### Mean nearest-neighbour distance and ionisation energy of sheets that contain indium

Ran 15 sheets that contain indium in GPAW with PBEsol. The table lists the resulting mean nearest-neighbour distance and ionisation energy.

```
crystal,mean nearest-neighbour distance (Å),ionisation energy (eV)
AlInSe2,2.50,5.1
In2PICl2,2.64,5.2
In2Se5,2.58,5.4
GaIn5Te6,2.73,5.4
GaInTe2,2.67,5.4
GaIn5Te5Se,2.72,5.5
GaIn5Te4Se2,2.68,5.5
Ga3In3Te2Se4,2.54,5.5
Ga2InSe3,2.49,5.6
InSb2Se4Br,2.69,5.6
InSiTeS2,2.32,5.8
Ga7InSe8,2.47,5.9
In4Se5S,2.68,6.2
InBr3,2.69,7.3
In2Hg2O5,2.26,7.4
```

Sorting by mean nearest-neighbour distance says little about ionisation energy here.